Each row gives distance to the site's neighbours and change in volume per atom for one of 12 point defects in crystals that contain niobium. The values come from r2SCAN calculations in the unnamed plane-wave code.

\begin{tabular}{lrrrr}
\hline
crystal & crystal structure & defect & mean distance to neighbours (Å) & change in volume (\%) \\
\hline
Nb & bcc & La-doped, cell of 32 atoms & 2.9548 & 1.438 \\
Nb3Te & Pm-3n & Se-doped, cell of 32 atoms & 2.9052 & -0.956 \\
Ta2NbW5 & P2/m & 12.5\% Hf & 2.8262 & 0.501 \\
TaNb3Al12 & P2/m & Ge-doped, cell of 32 atoms & 2.8232 & 0.002 \\
NbIr3 & Cu3Au type & 16.7\% Co & 2.7313 & -2.793 \\
LaNbO4 & I4\_1/a & 25\% Ce & 2.4895 & -0.634 \\
Nb2C & CdI2 type & Si-doped, cell of 27 atoms & 2.3711 & 3.041 \\
NbN & NiAs type & Hf-doped, cell of 36 atoms & 2.2363 & 0.449 \\
Ba2NbGaO6 & P4/mmm & F-doped, cell of 40 atoms & 2.2268 & 0.353 \\
LiNbO3 & R3c & Gd-doped, cell of 40 atoms & 2.2252 & 2.885 \\
Ta2Nb4C3 & Cm & W-doped, cell of 27 atoms & 2.1541 & -0.785 \\
Li2TaNbO6 & R3 & Ti-doped, cell of 40 atoms & 1.9753 & -0.468 \\
\hline
\end{tabular}

- La-doped Nb has the largest distance to the site's neighbours in the table, at 2.9548 Å. Ti-doped Li2TaNbO6 has the smallest, at 1.9753 Å.
- In this table the distance to the site's neighbours and the change in volume per atom show no clear relation.
- F-doped Ba2NbGaO6 and Gd-doped LiNbO3 are close in distance to the site's neighbours (2.2268 Å, 2.2252 Å) but not in change in volume per atom (0.353 %, 2.885 %).
- The mean distance to the site's neighbours is 2.2292 Å for crystals that contain oxygen, of which there are 4. For the rest it is 2.6253 Å.